The table below lists mean nearest-neighbour distance and density for 13 crystals of space group Pmm2, calculated with PBE in the unnamed plane-wave code.

```json
[
  {"crystal": "SiGe2Sn", "mean nearest-neighbour distance (Å)": 2.5217, "density (g/cm³)": 4.689},
  {"crystal": "TaVCN", "mean nearest-neighbour distance (Å)": 2.1559, "density (g/cm³)": 10.553},
  {"crystal": "AlGaCo2Ag2O6", "mean nearest-neighbour distance (Å)": 2.0026, "density (g/cm³)": 6.230},
  {"crystal": "Zr2HfTiO8", "mean nearest-neighbour distance (Å)": 2.0309, "density (g/cm³)": 6.650},
  {"crystal": "ZrTi2VSi4", "mean nearest-neighbour distance (Å)": 2.5752, "density (g/cm³)": 4.690},
  {"crystal": "In3Cu2Ag2Sn", "mean nearest-neighbour distance (Å)": 2.7364, "density (g/cm³)": 8.255},
  {"crystal": "Zr2WMoSi4Ge4", "mean nearest-neighbour distance (Å)": 2.7449, "density (g/cm³)": 7.521},
  {"crystal": "ZrHf3O8", "mean nearest-neighbour distance (Å)": 2.0707, "density (g/cm³)": 9.133},
  {"crystal": "Si7Ge", "mean nearest-neighbour distance (Å)": 2.3729, "density (g/cm³)": 2.685},
  {"crystal": "Zr2Pb2Br3N3", "mean nearest-neighbour distance (Å)": 2.4996, "density (g/cm³)": 5.766},
  {"crystal": "Ba5SrGaBiO2", "mean nearest-neighbour distance (Å)": 2.9124, "density (g/cm³)": 5.635},
  {"crystal": "ScTa2V", "mean nearest-neighbour distance (Å)": 2.8152, "density (g/cm³)": 10.421},
  {"crystal": "In3Cu2Au2Sn", "mean nearest-neighbour distance (Å)": 2.7451, "density (g/cm³)": 10.065}
]
```

Across these crystals, the density does not follow the mean nearest-neighbour distance in any obvious way. TaVCN has the highest density here, at 10.553 g/cm³, and Si7Ge the lowest, at 2.685 g/cm³. The 4 crystals that contain silicon have a mean density of 4.896 g/cm³, the others one of 8.079 g/cm³.